**Computed mean nearest-neighbour distance and band gap for crystals that contain lutetium**

The following table holds mean nearest-neighbour distance and band gap of 10 crystals that contain lutetium, as computed with PBE in VASP. Band gaps from PBE are usually smaller than measured ones.

| crystal | structure | mean nearest-neighbour distance (Å) | band gap (eV) |
|---|---|---|---|
| LuYSi2O7 | C2/m | 1.750 | 4.9 |
| LaLuMgO4 | I4mm | 2.065 | 3.0 |
| BaCaLuAsO6 | P4_2/mmc | 2.093 | 3.1 |
| LuTa2BiSe8 | Cm | 2.561 | 0.5 |
| LuAl8Cu4 | I4/mmm | 2.636 | 0.0 |
| SrLuAl4Ge4 | P2/m | 2.643 | 0.0 |
| Lu2Ga8Co | P4/mmm | 2.738 | 0.0 |
| LuInAg2 | Heusler | 3.004 | 0.0 |
| LuHf | WC type | 3.249 | 0.0 |
| Li2LuInI6 | Fm-3m | 3.287 | 1.6 |

The band gap and the mean nearest-neighbour distance tend to move in opposite directions: a larger band gap usually comes with a smaller mean nearest-neighbour distance. Li2LuInI6 and LuAl8Cu4 do not fit the tendency. With the larger band gap (1.6 eV against 0.0 eV), Li2LuInI6 still has the larger mean nearest-neighbour distance (3.287 Å against 2.636 Å).